For 13 crystals with the rock-salt structure, the following table gives the density and lattice parameter a. All values were calculated with PET-MAD-S 1.6, using UPET.

| crystal | density (g/cm³) | a (Å) |
|---|---|---|
| LiH | 0.8 | 4.0017 |
| LiF | 2.7 | 4.0053 |
| NaF | 2.9 | 4.5972 |
| BeO | 3.5 | 3.6197 |
| TiSi | 3.9 | 5.0566 |
| InSi | 5.4 | 5.6007 |
| ScSb | 5.4 | 5.8945 |
| YN | 5.8 | 4.9072 |
| TlI | 6.3 | 7.0396 |
| SbSe | 6.3 | 5.9534 |
| CuSe | 7.1 | 5.1072 |
| HgTe | 9.6 | 6.1030 |
| PtSb | 12.5 | 5.5230 |

There is a tendency for lattice parameter a and density to go together: a larger lattice parameter a generally comes with a higher density. The tendency has exceptions. One is TlI, which has a larger lattice parameter a than PtSb (7.0396 Å against 5.5230 Å) but a density of 6.3 g/cm³, lower than the 12.5 g/cm³ of PtSb. With a lattice parameter a of 5.6007 Å, InSi is very close to PtSb, at 5.5230 Å. The density is another matter: 5.4 g/cm³ for InSi, 12.5 g/cm³ for PtSb.